We calculate the formation energy, band gap and density of 11 crystals of four elements with r2SCAN, running VASP, and collect the results in this table. The calculations do not produce the mean atomic mass. We compute it from the formula. These calculations do not show whether all of these crystals can be made, and some exist only on paper.

| crystal | mean atomic mass (u) | formation energy (eV/atom) | band gap (eV) | density (g/cm³) |
|---|---|---|---|---|
| AlGa3Cd2Se8 (C2) | 78.05 | −0.8017 | 2.0 | 5.0 |
| InCu2BS4 (I-4) | 47.62 | −0.5274 | 1.6 | 4.5 |
| Al8In2As5P5 (Cm) | 48.75 | −0.6139 | 1.5 | 3.6 |
| NaAsIN (R3m) | 59.70 | 0.0301 | 0.5 | 5.1 |
| AlSbPN (R3m) | 48.43 | −0.0775 | 0.2 | 4.4 |
| Ga4In2Sb3N3 (Cm) | 76.32 | 0.0215 | 0.0 | 6.3 |
| ZrTaV2Si4 (Pmm2) | 60.80 | −0.3111 | 0.0 | 6.7 |
| In4BiSbP2 (Cm) | 106.50 | −0.1838 | 0.0 | 5.7 |
| WMoSi2Ge2 (Cmmm) | 80.20 | −0.1625 | 0.0 | 9.4 |
| In3AsPN (P3m1) | 77.39 | −0.1171 | 0.0 | 5.6 |
| HfNbSiGe (P2_1/m) | 93.03 | −0.6140 | 0.0 | 9.2 |

The data show a tendency for the density to fall as the band gap rises, so crystals with a larger band gap mostly show a lower density. AlGa3Cd2Se8 breaks the pattern relative to Al8In2As5P5. Its band gap is larger (2.0 eV against 1.5 eV), while its density is higher (5.0 g/cm³ against 3.6 g/cm³). The density ranges from 3.6 g/cm³ for Al8In2As5P5 to 9.4 g/cm³ for WMoSi2Ge2. For the 3 crystals that contain silicon, the density averages 8.4 g/cm³, compared with 5.0 g/cm³ for the rest.